The table lists the volume per atom and density of 7 crystals that contain carbon, calculated with HSE06 in the unnamed plane-wave code. The mean atomic mass requires no calculation, as the formula determines it.

| crystal | structure | mean atomic mass (u) | volume per atom (Å³) | density (g/cm³) |
|---|---|---|---|---|
| Nb4C3N | Fmm2 | 52.71 | 11.2 | 7.83 |
| Nb5C2N3 | P-6m2 | 53.06 | 10.9 | 8.08 |
| Si6Ge5C | P31m | 45.31 | 19.0 | 3.97 |
| TiNb2SiC4 | P3m1 | 38.73 | 12.8 | 5.04 |
| Ti2AlC | R-3m | 33.68 | 13.8 | 4.06 |
| CdHgC2N4 | R-3m | 49.13 | 13.7 | 5.94 |
| Co2C | Pnnm | 43.29 | 8.6 | 8.31 |

Among these crystals, the density of Co2C is highest, at 8.31 g/cm³. That of Si6Ge5C is lowest, at 3.97 g/cm³. Crystals with a larger volume per atom tend to have a lower density. CdHgC2N4 departs from this trend: its volume per atom of 13.7 Å³ exceeds the 12.8 Å³ of TiNb2SiC4, yet its density of 5.94 g/cm³ is higher than the 5.04 g/cm³ of TiNb2SiC4. Comparing CdHgC2N4 with TiNb2SiC4, the former has the larger volume per atom yet the higher density. The difference in mean atomic mass, 49.13 u versus 38.73 u, explains this. With similar volumes per atom of 13.8 Å³ and 13.7 Å³, Ti2AlC and CdHgC2N4 still differ markedly in density: 4.06 g/cm³ against 5.94 g/cm³.